The table below lists 13 crystals that contain iridium. For each crystal it gives the Fermi velocity and mean nearest-neighbour distance. All values were calculated with LDA in VASP 6.6.1.

\begin{tabular}{lrr}
\hline
crystal & mean Fermi velocity (×10⁵ m/s) & mean nearest-neighbour distance (Å) \\
\hline
NiIrSi (half-Heusler) & 3.81 & 2.37 \\
TiFeIrRe (P4mm) & 2.35 & 2.49 \\
Al2Ir (P4/mmm) & 8.69 & 2.53 \\
NiIr (R-3m) & 3.55 & 2.55 \\
Al2CuIr (Heusler) & 8.26 & 2.57 \\
TiVIrMo (F-43m) & 3.01 & 2.62 \\
TaCoIrRu (Pmmm) & 4.01 & 2.65 \\
RhIr (R-3m) & 6.27 & 2.68 \\
IrRuWMo (Pmmm) & 6.28 & 2.72 \\
AgIrWMo (Pmm2) & 4.03 & 2.74 \\
Au2PtIr (P-6m2) & 3.08 & 2.75 \\
TaAgIrMo (Pmm2) & 3.66 & 2.76 \\
ZrIr3 (Cu3Au type) & 5.35 & 2.77 \\
\hline
\end{tabular}

The mean nearest-neighbour distance is largest for ZrIr3. Its value is 2.77 Å. The mean nearest-neighbour distance is smallest for NiIrSi. Its value is 2.37 Å. We looked for a connection between the Fermi velocity and the mean nearest-neighbour distance. In this table, none is clearly visible.